Density of states near the Fermi level, lattice parameter a and maximum zone-centre phonon frequency without LO shift for a set of crystals with the Heusler structure

For 8 crystals with the Heusler structure, we collect here the density of states near the Fermi level, lattice parameter a and maximum zone-centre phonon frequency without LO shift as obtained from WC calculations carried out in SIESTA.

| crystal | DOS within 0.2 eV of the Fermi level (states/eV per atom) | a (Å) | max. phonon at Γ, no LO shift (cm⁻¹) |
|---|---|---|---|
| MnTlNi2 | 0.678 | 6.0352 | 208.7 |
| V2RuMo | 0.517 | 6.0220 | 254.9 |
| LiPdSn2 | 0.462 | 6.7246 | 303.1 |
| LaInCu2 | 0.383 | 6.7576 | 169.8 |
| LiIn2Pd | 0.273 | 6.5668 | 331.1 |
| Mg2CdAg | 0.266 | 6.7262 | 246.9 |
| LiGa2Pd | 0.251 | 6.1232 | 369.5 |
| LiAl2Pd | 0.223 | 6.0823 | 448.5 |

Among these crystals, MnTlNi2 has the highest density of states near the Fermi level, at 0.678 states/eV per atom, while LiAl2Pd has the lowest, at 0.223 states/eV per atom. The density of states near the Fermi level and the maximum zone-centre phonon frequency without LO shift broadly move in opposite directions: where the density of states near the Fermi level is higher, the maximum zone-centre phonon frequency without LO shift is usually lower. Among the departures from this tendency is V2RuMo. Its density of states near the Fermi level of 0.517 states/eV per atom exceeds the 0.383 states/eV per atom of LaInCu2, whereas its maximum zone-centre phonon frequency without LO shift (254.9 cm⁻¹) is higher than the 169.8 cm⁻¹ found for LaInCu2. In the sequence LiAl2Pd 0.223 states/eV per atom, LiGa2Pd 0.251 states/eV per atom, LiIn2Pd 0.273 states/eV per atom, where only one element changes down a group, each step brings an increase in density of states near the Fermi level.